## Crystals of space group R-3m and their calculated Grüneisen parameter, heat capacity at 300 K and Debye temperature

Calculations with PET-OMAD-S in UPET supply the Grüneisen parameter, heat capacity at 300 K and Debye temperature of the 16 crystals of space group R-3m shown below. Unlike the other columns, the mean atomic mass requires no calculation, being fixed by the formula.

| crystal | mean atomic mass (u) | Grüneisen parameter at 300 K | isobaric heat capacity at 300 K (J/(K·mol of atoms)) | elastic Debye temperature (K) |
|---|---|---|---|---|
| GaInO2 | 54.14 | 1.27 | 21 | 467.9 |
| Sr2NCl | 56.17 | 1.56 | 24 | 318.3 |
| Ir | 192.22 | 3.04 | 24 | 415.1 |
| Al2PN | 24.74 | 1.99 | 21 | 580.8 |
| RbScSe2 | 72.09 | 1.47 | 25 | 261.0 |
| CdCN2 | 38.11 | 1.14 | 18 | 301.6 |
| Ti2TaB6 | 37.95 | 1.49 | 15 | 904.7 |
| LuTlSe2 | 134.32 | 1.01 | 25 | 168.4 |
| LuHf2B6 | 66.31 | 1.54 | 17 | 654.4 |
| ScZr2B6 | 32.47 | 1.26 | 17 | 924.8 |
| Cu | 63.55 | 2.07 | 24 | 355.2 |
| Ca2BrN | 43.52 | 1.53 | 23 | 397.1 |
| LuTlS2 | 110.87 | 0.67 | 24 | 178.6 |
| Rh | 102.91 | 2.28 | 24 | 485.7 |
| BaZn | 101.36 | 1.22 | 25 | 177.9 |
| LiGaO2 | 27.17 | 1.53 | 20 | 614.7 |

- A tendency is apparent: the heat capacity at 300 K is mostly lower in those crystals where the Debye temperature is higher.
- The tendency does not hold for Rh and CdCN2. With a Debye temperature of 485.7 K, Rh lies above CdCN2 at 301.6 K, yet the heat capacity at 300 K of Rh is higher, with 24 J/(K·mol of atoms) against 18 J/(K·mol of atoms).
- The 3 crystals that contain boron have a mean Debye temperature of 828.0 K, while the remaining crystals have a mean of 363.3 K.
- At the upper end of the range in Debye temperature stands ScZr2B6, with 924.8 K. At the lower end stands LuTlSe2, with 168.4 K.